The density, volume per atom and formation energy shown here were obtained from PET-MAD-S 1.6 calculations in UPET 0.3.1 for 9 crystals of two elements.

```
crystal   structure  density (g/cm³)  volume per atom (Å³)  formation energy (eV/atom)
Ti4C3          R-3m              4.3                  12.7                      −0.682
NbC        P6_3/mmc              6.6                  13.1                      −0.562
Al5Rh        I4/mcm              4.0                  16.4                      −0.482
Pt3Sn    Cu3Au type             18.0                  16.2                      −0.389
AlRh7         Fm-3m             11.4                  13.6                      −0.280
MoN          I4/mmm              7.9                  11.6                      −0.259
SrLa           R-3m              4.4                  42.5                       0.127
BiAs       wurtzite              7.0                  33.8                       0.194
CdN4           C2/m              5.1                  11.0                       0.556
```

- At the top end, the volume per atom of SrLa was 42.5 Å³. At the bottom end was CdN4, with a volume per atom of 11.0 Å³.
- Across the table, the volume per atom did not follow the density in any clear way.
- The density was found by dividing the mean atomic mass by the volume per atom. With the mass in u and the volume in Å³, the result was multiplied by 1.6605 to give g/cm³.